SevenNet 0.13.0 calculations with SevenNet-l3i5 gave the elastic constant C33 and shear modulus of the 12 crystals of space group P-3m1 that contain platinum tabulated below. The mean atomic mass is not calculated but follows from the formula.

\begin{tabular}{lrrr}
\hline
crystal & mean atomic mass (u) & C33 (GPa) & shear modulus (GPa) \\
\hline
FePt5 & 172 & 290.1 & 68.47 \\
Al2Pt9Ge & 157 & 304.3 & 62.03 \\
MnPd9Pt2 & 117 & 281.1 & 59.29 \\
MnCo9Pt2 & 81 & 374.7 & 91.52 \\
MnNi9Pt2 & 81 & 325.5 & 70.90 \\
CoPt2Si6 & 69 & 197.6 & 20.14 \\
Al3CuPt & 68 & 236.0 & 32.46 \\
Rb2ZnPtCl6 & 64 & 42.8 & 4.56 \\
Cs4PtIrF12 & 64 & 17.5 & 5.43 \\
Cs4PtRhF12 & 59 & 20.1 & 6.62 \\
Cs4PtRuF12 & 59 & 19.3 & 6.29 \\
Cs4NbPtF12 & 58 & 8.7 & 4.11 \\
\hline
\end{tabular}

Where the elastic constant C33 is higher, the shear modulus is mostly higher as well. Rb2ZnPtCl6 is an exception: its elastic constant C33 is higher than that of Cs4PtRuF12 (42.8 GPa against 19.3 GPa), yet its shear modulus is lower (4.56 GPa against 6.29 GPa). The highest elastic constant C33 belongs to MnCo9Pt2 (374.7 GPa), the lowest elastic constant C33 to Cs4NbPtF12 (8.7 GPa).

Some of these crystals exist only on paper, and calculations of this kind do not show whether all of them can be made.